This table lists the change in volume per atom and distance to the site's neighbours of 9 point defects in crystals that contain manganese, calculated with PET-OMat-S in UPET.

```
crystal	crystal structure	defect	change in volume (%)	mean distance to neighbours (Å)
Mn3CdSe4	P3m1	25% Bi, +2.4% biaxial strain in the (0001) plane	5.348	2.82
LaMn2Ge2	I4/mmm	In-doped, cell of 25 atoms	2.532	2.62
MnCd3Te4	Pmm2	I-doped, cell of 32 atoms	1.166	3.10
MnAuSn	half-Heusler	12.5% Zn	0.189	2.76
MnAl	P4/mmm	10% Ga	-0.056	2.67
MnHgO3	cubic perovskite	25% Ag	-0.190	2.75
MnZnS2	P3m1	Fe-doped, cell of 36 atoms	-0.684	2.34
Mn2CoNiP2	P2_1/m	25% Fe	-0.858	2.62
V2Mn2O7	C2/m	25% Ti	-1.128	1.86
```

At 3.10 Å, the distance to the site's neighbours of I-doped MnCd3Te4 is the largest distance to the site's neighbours here. The smallest distance to the site's neighbours is that of V2Mn2O7 with 25% Ti, at 1.86 Å. In most cases, the crystals with a larger distance to the site's neighbours also show a larger change in volume per atom. MnHgO3 with 25% Ag and In-doped LaMn2Ge2 go against the trend. With 2.75 Å against 2.62 Å, MnHgO3 with 25% Ag has the larger distance to the site's neighbours, yet its change in volume per atom of -0.190 % is smaller than the 2.532 % of In-doped LaMn2Ge2.